Crystals of space group Amm2: computed electronic permittivity and minimum optical phonon frequency

For 14 crystals of space group Amm2, electronic permittivity and minimum optical phonon frequency were calculated with r2SCAN in the unnamed plane-wave code. The table sums up what came out.

```
crystal,electronic relative permittivity,min. optical phonon at Γ (cm⁻¹)
BaCaSn2O6,4.044,-78.26
SiPN3,4.046,53.75
BaCaHf2O6,4.148,-85.34
BaCaZr2O6,4.269,-92.22
GePN3,4.463,-51.11
SnPN3,4.551,-55.91
ZrGePb2O6,5.288,47.98
BaCaTi2O6,5.315,23.42
SrTiO3,5.504,-33.33
Ag5PS4Cl2,5.710,21.52
KLaTi2O6,5.772,32.95
Al4AsP3,7.534,92.90
Al4As3P,7.977,79.88
Ga4AsP3,9.817,72.79
```

In most cases a higher electronic permittivity goes along with a higher minimum optical phonon frequency. Compare SrTiO3 with SiPN3: SrTiO3 has the higher electronic permittivity, 5.504 against 4.046, and still its minimum optical phonon frequency is lower, -33.33 cm⁻¹ against 53.75 cm⁻¹. The highest minimum optical phonon frequency in the table belongs to Al4AsP3, at 92.90 cm⁻¹, and the lowest to BaCaZr2O6, at -92.22 cm⁻¹. If a frequency in the table is negative, it is really an imaginary frequency, and the structure it belongs to is not stable in this form.